We calculated the volume per atom and elastic constant C13 of 13 elemental crystals with LDA, using GPAW 26.7.0. The results are collected in the table.

| crystal | volume per atom (Å³) | C13 (GPa) |
|---|---|---|
| C (I4/mmm) | 5.820 | 75.23 |
| Ti (P6/mmm) | 15.823 | 68.45 |
| Al (P6_3/mmc) | 15.913 | 61.89 |
| Al (hcp) | 15.981 | 58.17 |
| Au (I4/mmm) | 17.014 | 179.86 |
| Ga (I4/mmm) | 17.174 | 71.18 |
| Ta (P6/mmm) | 17.510 | 105.48 |
| Hf (P6/mmm) | 20.674 | 57.86 |
| Si (I4/mmm) | 20.857 | 48.40 |
| Zr (P6/mmm) | 21.427 | 56.33 |
| Se (P3_121) | 22.826 | 37.64 |
| Ge (I4/mmm) | 23.626 | 38.21 |
| In (I4/mmm) | 24.354 | 48.74 |

- No crystal in the table exceeds the elastic constant C13 of Au, which is 179.86 GPa, and none falls below that of Se, which is 37.64 GPa.
- As a rule, the elastic constant C13 is lower where the volume per atom is larger, though the rule is not strict.
- One exception is Ta. Its volume per atom is larger than that of Al (P6_3/mmc) (17.510 Å³ against 15.913 Å³), and still its elastic constant C13, at 105.48 GPa, is higher than that of Al (P6_3/mmc), at 61.89 GPa.
- Two crystals of nearly equal volume per atom, Au at 17.014 Å³ and Ga at 17.174 Å³, have a clearly different elastic constant C13, namely 179.86 GPa and 71.18 GPa.